The table lists the density of states near the Fermi level and work function of 16 films with (10-10) faces. All values were calculated with PBEsol in SIESTA. Before these calculations, all structures had been relaxed with PBE.

```
crystal             crystal structure    film  DOS within 0.2 eV of the Fermi level (states/eV per atom)  work function (eV)
ScNbInC(10-10)                 P6_3mc   5.6 Å                                                      0.822                 3.7
Ti4Al2CN(10-10)                 P-3m1  10.5 Å                                                      0.717                 3.2
Zr2NbN3(10-10)                  P-3m1   8.4 Å                                                      0.580                 3.2
Ti2AlC(10-10)                P6_3/mmc  10.6 Å                                                      0.694                 3.3
Zr2AlN(10-10)                P6_3/mmc  14.1 Å                                                      0.621                 3.3
AgAu(10-10)                      R-3m   6.8 Å                                                      0.344                 4.7
GePb2C(10-10)                  P6_3mc  10.7 Å                                                      0.400                 4.3
Ba3Al3SiGe2(10-10)                R32   6.6 Å                                                      0.383                 2.8
NbVC2(10-10)                     R-3m   3.6 Å                                                      0.570                 3.7
Al2Cu(10-10)                CdI2 type  10.0 Å                                                      0.355                 4.1
ZrN(10-10)                  NiAs type  11.1 Å                                                      0.382                 2.7
Ta2C(10-10)                 CdI2 type   8.1 Å                                                      0.829                 3.2
Ni3W2Si(10-10)               P6_3/mmc  12.3 Å                                                      1.127                 4.4
NbN(10-10)                  NiAs type   7.7 Å                                                      0.462                 3.1
MnCdTe2(10-10)                  P-3m1   3.7 Å                                                      0.384                 4.6
Al(10-10)                    P6_3/mmc   9.9 Å                                                      0.436                 3.9
```

Of all crystals listed, Ni3W2Si(10-10) has the highest density of states near the Fermi level (1.127 states/eV per atom). AgAu(10-10) has the lowest density of states near the Fermi level (0.344 states/eV per atom). Within this set, the work function does not follow the density of states near the Fermi level in any evident way. Ba3Al3SiGe2(10-10) and MnCdTe2(10-10) have nearly the same density of states near the Fermi level, at 0.383 states/eV per atom and 0.384 states/eV per atom. Their work functions differ clearly, at 2.8 eV and 4.6 eV.